This table lists the change in volume per atom and substitution energy of 12 chromium-doped crystals, as calculated with PET-OMat-S in UPET 0.3.1.

| crystal | crystal structure | defect | change in volume (%) | substitution energy (eV) |
|---|---|---|---|---|
| W3Mo2N5 | Cm | Cr-doped, cell of 30 atoms | -1.06 | -0.98 |
| ZrV2 | cubic Laves | Cr-doped, cell of 24 atoms | -0.32 | -0.20 |
| WSiGe | I4mm | Cr-doped, cell of 27 atoms | -0.98 | 0.18 |
| TiVSi4 | P2_1/m | Cr-doped, cell of 24 atoms | -0.76 | 0.83 |
| Cu | fcc | Cr-doped, cell of 27 atoms | 0.98 | 0.99 |
| ZnS | zinc blende | Cr-doped, cell of 32 atoms | 0.25 | 1.39 |
| GaP | zinc blende | Cr-doped, cell of 54 atoms | -0.02 | 1.49 |
| TiAs | NiAs type | Cr-doped, −0.8% biaxial strain in the (0001) plane, cell of 36 atoms | -0.63 | 1.62 |
| TaC | rock salt | Cr-doped, cell of 32 atoms | -0.87 | 1.85 |
| HfNb3C4 | R-3m | Cr-doped, cell of 32 atoms | -1.14 | 1.86 |
| Hf2TeS3 | Ima2 | Cr-doped, cell of 24 atoms | -2.84 | 2.72 |
| TiN | rock salt | Cr-doped, cell of 32 atoms | -0.69 | 2.83 |

Across the table, knowing the substitution energy of a crystal says little about its change in volume per atom. Neutral defects are assumed throughout, and the energies are for exchange of atoms with the pure elements.